This entry collects 7 crystals of space group Imm2. For each one I list the Drude plasma energy and volume per atom, calculated in VASP 6.6.1 at the PBE level.

| crystal | Drude plasma energy (eV) | volume per atom (Å³) |
|---|---|---|
| TaVWC3 | 6.136 | 10.316 |
| Co3Tc | 5.054 | 11.527 |
| Al2NiCu | 6.406 | 13.128 |
| Rh3Ru | 6.746 | 13.988 |
| TaAl3 | 6.043 | 16.416 |
| MgAg3 | 7.646 | 18.120 |
| ZrTi3 | 3.498 | 18.881 |

I find no clear relation between the Drude plasma energy and the volume per atom in this table. TaVWC3 and TaAl3 have nearly the same Drude plasma energy (6.136 eV and 6.043 eV), but clearly different volumes per atom (10.316 Å³ and 16.416 Å³).